# Calculated elastic constant C11, shear modulus and volume per atom for crystals of space group Fm-3m that contain platinum

Calculations with EAM in LAMMPS 22 Jul 2025 gave the elastic constant C11, shear modulus and volume per atom of 7 crystals of space group Fm-3m that contain platinum, which are collected in the table.

| crystal | C11 (GPa) | shear modulus (GPa) | volume per atom (Å³) |
|---|---|---|---|
| Au7Pt | 187.3 | 28.35 | 16.7 |
| Al7Pt | 147.1 | 43.31 | 15.7 |
| FeCo6Pt | 203.8 | 51.66 | 11.4 |
| AuPt7 | 316.8 | 52.41 | 15.3 |
| FeNi6Pt | 242.0 | 73.18 | 11.1 |
| CuPt7 | 347.1 | 73.78 | 14.5 |
| CoNi6Pt | 253.9 | 76.13 | 11.1 |

As a tendency, the crystals whose volume per atom is larger show a lower shear modulus. One departure from this concerns AuPt7 and FeCo6Pt. Although the volume per atom of AuPt7 is larger, at 15.3 Å³ against 11.4 Å³, its shear modulus is higher, at 52.41 GPa against 51.66 GPa.